Comparison of net spin moment per atom, formation energy and volume per atom across crystals that contain indium

Listed below are 8 crystals that contain indium with their net spin moment per atom, formation energy and volume per atom. All values were computed with PBE+U using VASP.

| crystal | structure | net moment per atom (μB) | formation energy (eV/atom) | volume per atom (Å³) |
|---|---|---|---|---|
| Gd3In2Pd6Sn3 | Pmmn | 1.573 | -0.727 | 21.22 |
| InNi3F7 | Imma | 0.000 | -2.178 | 13.08 |
| MnCrIn2O6 | P2_1/c | 0.700 | -2.042 | 11.37 |
| EuIn2Co9 | P4/mbm | 0.476 | 0.046 | 14.08 |
| V3InO8 | Pnnm | 0.167 | -2.326 | 13.52 |
| MnInF4 | I4/mcm | 0.667 | -2.491 | 16.19 |
| Ba4In2Co2O9 | Fmmm | 0.000 | -2.312 | 17.10 |
| Mn2InAsO6 | Cmcm | 0.000 | -1.809 | 15.25 |

Dividing the table by whether the crystals contain oxygen gives 4 crystals with a mean net spin moment per atom of 0.217 μB and a remainder with a mean of 0.679 μB. The data give no clear trend of formation energy with net spin moment per atom. Not all of these crystals need be attainable in practice. Calculations of this type cannot decide that, and some exist only on paper.